**Band gap, bulk modulus and lattice parameter a for crystals with the zinc-blende structure**

This page collects calculated band gap, bulk modulus and lattice parameter a for 7 crystals with the zinc-blende structure. The calculations used PBEsol as implemented in the unnamed code.

```
crystal  band gap (eV)  bulk modulus (GPa)   a (Å)
MoC                0.0              255.02  4.6451
GaN                1.7              188.20  4.4981
MgO                3.5              119.52  4.5751
GaP                1.5               84.90  5.4387
GaAs               0.4               69.32  5.6590
GaSb               0.0               50.55  6.1114
GaBi               0.0               41.78  6.3336
```

Sorting by lattice parameter a roughly reverses the order by bulk modulus: a larger lattice parameter a mostly goes with a lower bulk modulus. The tendency does not hold for MoC and GaN. With a lattice parameter a of 4.6451 Å against 4.4981 Å, MoC still has a bulk modulus of 255.02 GPa, which is higher than the 188.20 GPa of GaN. MoC and MgO are almost equal in lattice parameter a, 4.6451 Å and 4.5751 Å, while the bulk modulus is 255.02 GPa for MoC and 119.52 GPa for MgO.